Films with (0001) faces: surface energy and mean nearest-neighbour distance

This table holds calculated values of surface energy and mean nearest-neighbour distance for 12 films with (0001) faces. The calculations used CHGNet 0.3.0 and were run in the chgnet package.

\begin{tabular}{lrrrr}
\hline
crystal & crystal structure & film & surface energy (J/m²) & mean nearest-neighbour distance (Å) \\
\hline
Cs(0001) & hcp & 13.2 Å & 0.011 & 5.50 \\
Sb(0001) & R-3m & 7.4 Å & 0.167 & 2.87 \\
Al(0001) & P6\_3/mmc & 4.6 Å & 0.426 & 2.84 \\
La(0001) & P6\_3/mmc & 15.2 Å & 0.450 & 3.68 \\
CrSi2(0001) & P6\_222 & 6.3 Å & 0.567 & 2.43 \\
Ti(0001) & hcp & 4.6 Å & 0.653 & 2.77 \\
TaGe2(0001) & P6\_222 & 9.1 Å & 0.745 & 2.67 \\
Cu(0001) & P6\_3/mmc & 6.2 Å & 0.867 & 2.53 \\
Mn3Sn(0001) & P6\_3/mmc & 8.6 Å & 1.135 & 2.68 \\
Mn3Ir(0001) & P6\_3/mmc & 4.0 Å & 1.443 & 2.33 \\
Ir(0001) & hcp & 20.0 Å & 1.703 & 2.69 \\
Ni(0001) & hcp & 4.0 Å & 1.823 & 2.44 \\
\hline
\end{tabular}

No crystal in the table exceeds the surface energy of Ni(0001), and none falls below that of Cs(0001). Crystals with a higher surface energy mostly have a smaller mean nearest-neighbour distance. Ir(0001) and CrSi2(0001) go against this tendency. Ir(0001) has the higher surface energy (1.703 J/m² against 0.567 J/m²), yet its mean nearest-neighbour distance, 2.69 Å, is larger than that of CrSi2(0001), 2.43 Å.